Calculations with PBE+U in VASP provided the formation energy, volume per atom and maximum atomic spin moment of 7 crystals that contain chromium, which are presented in the following table. The column for mean atomic mass is derived from the chemical formulae rather than from the calculations.

```
crystal,structure,formation energy (eV/atom),volume per atom (Å³),max. spin moment of an atom (μB),mean atomic mass (u)
CrTlMo2O8,P-3m1,-2.04,18.1,2.9,48.0
CsCrS2O8,P321,-2.10,16.9,2.9,31.4
Ba2CrCoO5,Ima2,-2.36,16.2,2.6,51.7
Ba4CrRuO8,P4/mmm,-2.60,15.5,2.7,59.3
Sr5Mn2CrO10,I4/mmm,-2.58,13.9,3.6,42.2
Ba2MnCrO6,Fm-3m,-2.45,12.6,3.0,47.8
Zn3Cr4Fe5O16,C222,-1.99,11.1,4.3,33.5
```

- With a maximum atomic spin moment of 4.3 μB, Zn3Cr4Fe5O16 stands at the top of the set. Ba2CrCoO5 stands at the bottom, with 2.6 μB.
- An inverse relation between maximum atomic spin moment and mean atomic mass is apparent. Crystals whose maximum atomic spin moment is larger generally have a lower mean atomic mass, though not in every case.
- Sr5Mn2CrO10 and CsCrS2O8 go against this tendency. Sr5Mn2CrO10 has the larger maximum atomic spin moment of the two (3.6 μB against 2.9 μB). Yet its mean atomic mass is higher: 42.2 u against 31.4 u.